## A look at the maximum shift of a host atom, defect formation energy and maximum gap near the Fermi level of point defects in crystals that contain tin

I ran r2SCAN+rVV10 calculations in the unnamed code for 15 point defects in crystals that contain tin, and the table collects the resulting maximum shift of a host atom, defect formation energy and maximum gap near the Fermi level.

```
crystal,crystal structure,defect,max. shift of a host atom (Å),defect formation energy (eV),max. gap near the Fermi level (eV)
TiSnS4,P-3m1,"Ti vacancy, cell of 23 atoms",0.80,5.862,1.3
HfPtSn2S8,P3m1,"Sn-on-S antisite (site 7 of 8), cell of 36 atoms",0.72,2.127,0.3
PtSnS4,P2/m,"Sn vacancy, cell of 23 atoms",0.68,5.434,0.2
PtSn3Se8,P-3m1,"Se vacancy (site 4 of 4), cell of 35 atoms",0.61,1.509,0.3
Ge2Sn2Se3S,Pm,"Se vacancy (site 3 of 6), cell of 31 atoms",0.58,2.611,0.3
Ti2SnPb3O9,Cm,"O vacancy (site 2 of 6), cell of 44 atoms",0.50,3.659,2.2
PbSnS2,Amm2,"S vacancy (5-fold site), cell of 23 atoms",0.47,2.471,0.5
Si6Ge3Sn,Imm2,"O interstitial, cell of 31 atoms",0.42,-3.118,0.3
ZrHf2Si4SnO16,Immm,"Hf-on-Si antisite (site 2 of 2), cell of 24 atoms",0.39,-2.485,3.1
CdSn5S6,Pm,"Cd-on-Sn antisite (site 3 of 5), cell of 24 atoms",0.29,0.222,0.9
Zr2TiSnN4Cl4,Fmm2,"Ti-on-Zr antisite, cell of 36 atoms",0.19,0.732,1.7
SiGe2Sn,P-4m2,"Ge-on-Sn antisite, cell of 32 atoms",0.13,-0.135,0.3
Sn2SeS,Pmn2_1,"S-on-Se antisite, cell of 32 atoms",0.09,-0.204,1.0
HfSn2SeS5,P3m1,"S-on-Se antisite, cell of 36 atoms",0.03,-0.330,1.2
PtSn2Se3S3,Cm,"Se-on-S antisite (site 2 of 3), cell of 36 atoms",0.03,0.234,1.2
```

I see a general tendency for the maximum shift of a host atom to be larger when the defect formation energy is higher. It is a tendency, not a law. The rule does not hold for the Se-on-S antisite in PtSn2Se3S3 compared with the O interstitial in Si6Ge3Sn. Its defect formation energy is higher (0.234 eV versus -3.118 eV), but its maximum shift of a host atom is smaller (0.03 Å versus 0.42 Å). A further case is the O vacancy in Ti2SnPb3O9 compared with the Sn-on-S antisite in HfPtSn2S8. Here the O vacancy in Ti2SnPb3O9 has the higher defect formation energy (3.659 eV, against 2.127 eV for the Sn-on-S antisite in HfPtSn2S8), and still its maximum shift of a host atom of 0.50 Å is smaller than the 0.72 Å I obtained for the Sn-on-S antisite in HfPtSn2S8.